Outward shift of the neighbours, defect formation energy and maximum shift of a host atom for sulfur vacancies

VASP calculations with r2SCAN+D3(BJ) give the outward shift of the neighbours, defect formation energy and maximum shift of a host atom listed here for 10 sulfur vacancies.

| crystal | crystal structure | defect | mean outward shift of neighbours (Å) | defect formation energy (eV) | max. shift of a host atom (Å) |
|---|---|---|---|---|---|
| NbMoSe2S2 | P3m1 | S vacancy (next to 3 Mo), cell of 23 atoms | -0.01 | 3.7 | 0.1 |
| TiMoS4 | P-6m2 | S vacancy (next to 3 Mo), cell of 23 atoms | -0.01 | 3.6 | 0.1 |
| Hf3Se5S | P3m1 | S vacancy, cell of 35 atoms | 0.08 | 4.8 | 0.1 |
| NbW3SeS7 | P3m1 | S vacancy (site 7 of 7), cell of 35 atoms | 0.16 | 2.8 | 0.4 |
| WMoSe2S2 | P3m1 | S vacancy (site 4 of 4), cell of 35 atoms | -0.04 | 3.7 | 0.0 |
| W3MoSe5S3 | P3m1 | S vacancy (site 2 of 3), cell of 35 atoms | -0.02 | 3.8 | 0.1 |
| W2Mo2SeS7 | P3m1 | S vacancy (site 2 of 7), cell of 35 atoms | -0.01 | 3.4 | 0.1 |
| TiSnSeS3 | P3m1 | S vacancy (site 2 of 6), cell of 35 atoms | 0.01 | 2.0 | 0.7 |
| W2MoTeS5 | Cm | S vacancy (site 1 of 5), cell of 26 atoms | -0.02 | 3.2 | 0.1 |
| ScTaS6 | Pm | S vacancy (site 6 of 6), cell of 31 atoms | 0.11 | 3.3 | 0.1 |

The largest outward shift of the neighbours belongs to the S vacancy in NbW3SeS7 (0.16 Å), the smallest to the S vacancy in WMoSe2S2 (-0.04 Å). Where the maximum shift of a host atom is larger, the outward shift of the neighbours is usually larger too. An exception: the S vacancy in TiSnSeS3 has a larger maximum shift of a host atom than the S vacancy in ScTaS6 (0.7 Å against 0.1 Å), while its outward shift of the neighbours is smaller (0.01 Å against 0.11 Å). Averaged over the 6 crystals that contain molybdenum, the outward shift of the neighbours is -0.02 Å. The remaining crystals average 0.09 Å.

All defects are neutral, and their energies are for atoms exchanged with the pure elements.